### Computed band gap and volume per atom of crystals that contain barium

Calculated values of band gap and volume per atom follow for 11 crystals that contain barium. Method: PBE. Program: Quantum ESPRESSO.

```
crystal                    band gap (eV)  volume per atom (Å³)
Ba2MnCrO6 (P4/mmm)                 0.000                 12.36
BaCaYPO6 (F-43m)                   4.349                 12.55
BaReO3 (cubic perovskite)          0.000                 13.29
BaSrHf2O6 (P4_2/mcm)               3.862                 14.39
Ba2LaAg3O7 (Pmmm)                  0.000                 16.46
Ba3GeO5 (I4/mcm)                   2.842                 17.92
BaMgSe2 (R-3m)                     1.849                 28.27
BaPtSb3 (I4mm)                     0.000                 28.56
BaSrCl4 (P4/mmm)                   5.118                 31.36
Ba3SrPb4 (Cm)                      0.000                 41.24
K2Ba3SrCa2 (R3m)                   0.000                 58.50
```

K2Ba3SrCa2 has the largest volume per atom in the table, at 58.50 Å³. Ba2MnCrO6 has the smallest, at 12.36 Å³. No clear link between the band gap and the volume per atom appears in these results. For crystals that contain oxygen (6 of them), the average volume per atom is 14.50 Å³. For the others it is 37.59 Å³.

Band gaps from PBE are usually smaller than measured ones.